## Mean nearest-neighbour distance and formation energy of crystals that contain silicon

The table lists the mean nearest-neighbour distance and formation energy of 14 crystals that contain silicon, all calculated with PBE in VASP.

| crystal | structure | mean nearest-neighbour distance (Å) | formation energy (eV/atom) |
|---|---|---|---|
| SiSn2Pb7 | R3m | 2.902 | 0.27 |
| Cs2BaSi4 | Ima2 | 2.886 | -0.11 |
| SrGaSi | Pmna | 2.705 | -0.41 |
| Zr3Ti4NbSi8 | Pmm2 | 2.644 | -0.49 |
| MoSi2 | I4/mmm | 2.605 | -0.49 |
| ZrHfTi2Si2Ge2 | Pm | 2.590 | -0.73 |
| YAlRu3Si | P6_3/mmc | 2.588 | -0.51 |
| TiSi | rock salt | 2.546 | -0.44 |
| Zr3Ni2RuSi3 | P3m1 | 2.517 | -0.50 |
| NiPd2PtSi4 | Pm | 2.395 | -0.55 |
| CoNiSi2Ge2 | P4mm | 2.375 | -0.28 |
| W2SiC | P-6m2 | 2.304 | 0.00 |
| Si5Ge2C3 | Cm | 2.004 | 0.15 |
| ZrHfSi4Sn2O16 | P-4m2 | 1.725 | -2.62 |

Of all entries, SiSn2Pb7 has the largest mean nearest-neighbour distance, 2.902 Å, and ZrHfSi4Sn2O16 the smallest, 1.725 Å. In these data, the formation energy does not follow the mean nearest-neighbour distance in any clear way.